### Worked example: the mean nearest-neighbour distance and surface energy of films with (110) faces that contain oxygen

The following table gives calculated values for the mean nearest-neighbour distance and surface energy of 8 films with (110) faces that contain oxygen. The calculations were carried out in UPET 0.3.1 with PET-OMAD-S.

```
crystal,crystal structure,film,mean nearest-neighbour distance (Å),surface energy (J/m²)
BaSrO2(110),P4/mmm,8.2 Å,2.562,0.428
CaCrO4(110),I4_1/amd,5.2 Å,1.748,0.445
HfTiO4(110),Pmc2_1,10.7 Å,1.869,0.519
ZnMoO4(110),P2/c,7.2 Å,1.808,0.631
Ba2CaMoO6(110),Fm-3m,11.8 Å,2.112,0.919
Li2VO2F(110),C2/m,7.9 Å,1.905,1.166
CdO(110),rock salt,10.0 Å,2.274,1.328
ZnO(110),rock salt,9.0 Å,2.039,1.563
```

The mean nearest-neighbour distance ranges from 1.748 Å for CaCrO4(110) to 2.562 Å for BaSrO2(110). The surface energy does not follow the mean nearest-neighbour distance in any clear way here.